**Table of band gaps for crystals of space group I4_1/a**

For 8 crystals of space group I4_1/a, the band gaps were computed with PBEsol using CP2K 2026.2, and the results are given in the table. For the relaxation of the structures, which was done first, r2SCAN was used. As a quantity determined by the formula, the mean atomic mass is not among the calculated results. Band gaps calculated with PBEsol are usually smaller than measured ones.

```
crystal  band gap (eV)  mean atomic mass (u)
CaMoO4            3.34                    33
CaWO4             4.07                    48
KTcO4             3.49                    33
Li4PH             1.15                    10
ZnCu2O4           0.70                    37
BaWO4             4.66                    64
ZnAg2O4           0.74                    49
ZnAu2O4           1.27                    75
```

The largest band gap belongs to BaWO4 (4.66 eV), the smallest to ZnCu2O4 (0.70 eV). The mean atomic mass and the band gap of these crystals show no evident connection. Taken as a group, the 3 crystals that contain zinc average 0.90 eV in band gap. The others average 3.34 eV.